Results for crystals of space group P4/mmm: mean nearest-neighbour distance and density

The table lists the mean nearest-neighbour distance and density of 11 crystals of space group P4/mmm, which I calculated with PBEsol+D3(BJ) in GPAW 26.7.0. The mean atomic mass requires no calculation beyond the formula itself.

```
crystal  mean atomic mass (u)  mean nearest-neighbour distance (Å)  density (g/cm³)
Sr2TeS                   83.7                                 3.12            4.572
GaInTe2                 109.9                                 2.94            7.100
GaInSe2                  85.6                                 2.77            6.598
SeS                      55.5                                 2.62            4.987
CaCdO2                   46.1                                 2.34            5.956
GaInN2                   53.1                                 2.22            8.072
SrAgO2                   56.9                                 2.22            6.688
MgZnO2                   30.4                                 2.10            5.411
SrLiO2                   31.6                                 2.10            4.108
SrCuO2                   45.8                                 2.10            5.986
InHF2                    38.5                                 1.96            3.971
```

Sr2TeS has the largest mean nearest-neighbour distance in the table (3.12 Å), and InHF2 has the smallest mean nearest-neighbour distance (1.96 Å). Broadly, the mean atomic mass rises with the mean nearest-neighbour distance across the table, though not in every case. MgZnO2 and InHF2 go against this. MgZnO2 has the larger mean nearest-neighbour distance of the two (2.10 Å against 1.96 Å), but its mean atomic mass of 30.4 u is lower than the 38.5 u of InHF2.